Results for films that contain antimony: band gap, work function and surface energy

Listed below are 13 films that contain antimony together with their band gap, work function and surface energy, as calculated with PBEsol using Quantum ESPRESSO.

| crystal | crystal structure | film | band gap (eV) | work function (eV) | surface energy (J/m²) |
|---|---|---|---|---|---|
| ZrGeSb(100) | P4/nmm | 5.7 Å | 0.000 | 4.18 | 1.591 |
| InCo2Sb(100) | C2/m | 12.1 Å | 0.000 | 4.39 | 1.411 |
| B3Sb2As(100) | Imm2 | 5.4 Å | 0.000 | 5.19 | 1.404 |
| CoSb2(001) | P2_1/c | 11.5 Å | 0.000 | 4.51 | 0.997 |
| NaFe2Sb2(100) | I4/mmm | 6.9 Å | 0.000 | 3.83 | 0.948 |
| MnCoSb4(110) | P2/m | 11.4 Å | 0.000 | 4.54 | 0.891 |
| LaGaSb2(110) | C222_1 | 4.3 Å | 0.000 | 4.56 | 0.874 |
| Pb5Sb(10-10) | R32 | 3.4 Å | 0.000 | 3.98 | 0.490 |
| GaInSb2(11-20) | R3m | 6.7 Å | 0.000 | 4.60 | 0.490 |
| SbTe(10-10) | P-3m1 | 12.4 Å | 0.000 | 4.11 | 0.488 |
| InSb(100) | Imm2 | 11.2 Å | 0.000 | 4.21 | 0.437 |
| MnSiSb2(11-20) | P3m1 | 8.1 Å | 0.000 | 4.66 | 0.282 |
| Sb2Te3(010) | Immm | 6.3 Å | 0.000 | 4.05 | 0.252 |

The highest surface energy in the table belongs to ZrGeSb(100) (1.591 J/m²), the lowest to Sb2Te3(010) (0.252 J/m²). Here the surface energy varies without clear regard to the work function. The surface energy of ZrGeSb(100) is 1.591 J/m² and that of InSb(100) is 0.437 J/m², a clear difference, even though their work function is nearly equal at 4.18 eV and 4.21 eV.